The table below holds calculated values of outward shift of the neighbours, defect formation energy and maximum atomic spin moment for 6 point defects in crystals that contain rubidium. All of them come from PBE runs in the unnamed plane-wave code.

| crystal | crystal structure | defect | mean outward shift of neighbours (Å) | defect formation energy (eV) | max. spin moment of an atom (μB) |
|---|---|---|---|---|---|
| RbBe2BO3F2 | R32 | B vacancy, cell of 35 atoms | 0.119 | 11.440 | 0.64 |
| Cs2Rb2BrCl3 | Pmm2 | Cl vacancy (next to 2 Br, 4 Cl, 4 Cs and 4 Rb), +0.8% biaxial strain in the (100) plane, cell of 31 atoms | 0.019 | 4.383 | 0.02 |
| Rb2IrF6 | P-3m1 | F vacancy, cell of 26 atoms | 0.026 | 3.834 | 0.41 |
| RbNaH2O2 | Pm | H vacancy (site 2 of 2), cell of 47 atoms | 0.941 | 2.763 | 0.70 |
| CsRbNi2Cl6 | P-6m2 | Cl vacancy (site 1 of 2), cell of 29 atoms | 0.121 | 1.826 | 1.48 |
| Rb2MnS2 | Ibam | Mn vacancy, cell of 29 atoms | 0.352 | 1.137 | 3.95 |

Crystals with a larger outward shift of the neighbours mostly have a larger maximum atomic spin moment as well. Compare the H vacancy in RbNaH2O2 with the Cl vacancy in CsRbNi2Cl6: the H vacancy in RbNaH2O2 has the larger outward shift of the neighbours (0.941 Å versus 0.121 Å) but the smaller maximum atomic spin moment (0.70 μB versus 1.48 μB). Of all entries, the Mn vacancy in Rb2MnS2 reaches the largest maximum atomic spin moment (3.95 μB), while the Cl vacancy in Cs2Rb2BrCl3 stays at the smallest (0.02 μB).

The defect energies are for neutral defects, with atoms exchanged with the pure elements.